## Point defects in crystals that contain oxygen compared by distance to the site's neighbours and maximum gap near the Fermi level

Listed below are 17 point defects in crystals that contain oxygen with their distance to the site's neighbours and maximum gap near the Fermi level, each worked out in the unnamed code with r2SCAN+rVV10.

```
crystal,crystal structure,defect,mean distance to neighbours (Å),max. gap near the Fermi level (eV)
NiO,rock salt,3.7% Au,2.29,0.41
SrTiO3,cubic perovskite,"C-doped, cell of 40 atoms",2.04,0.50
CrO3,Ama2,16.7% N,1.62,0.86
MoO3,Pnma,12.5% Zr,2.06,0.96
AlAgO2,Pna2_1,"Ga-doped, cell of 32 atoms",1.83,1.17
BaSnO3,cubic perovskite,"Fe-doped, cell of 40 atoms",1.99,1.26
SnPb3O6,R-3,16.7% In,2.17,1.27
Ca2Ga2O5,Ima2,"Pb-doped, cell of 36 atoms",2.24,1.61
ZnO,wurtzite,"Bi-doped, cell of 48 atoms",2.23,1.62
BiFeO3,R3c,"Zr-doped, cell of 40 atoms",2.09,1.70
Al4CO4,Cmc2_1,6.25% Pb,2.27,1.80
In2SiGeO7,Cm,"Al-doped, cell of 44 atoms",1.77,2.43
TiO2,rutile,12.5% La,2.34,2.48
YVO4,I4_1/a,"Hf-doped, cell of 24 atoms",1.96,2.85
Al2O3,R-3c,"Co-doped, cell of 70 atoms",1.92,3.31
Ba4Zr3O10,I4/mmm,"Cs-doped, cell of 34 atoms",2.98,3.50
YScSi2O7,C2,"Ga-doped, cell of 33 atoms",1.82,4.80
```

We looked for a connection between the maximum gap near the Fermi level and the distance to the site's neighbours in these data, but there is no clear one. Of all the crystals in the table, Ga-doped YScSi2O7 has the largest maximum gap near the Fermi level at 4.80 eV, while NiO with 3.7% Au has the smallest maximum gap near the Fermi level at 0.41 eV.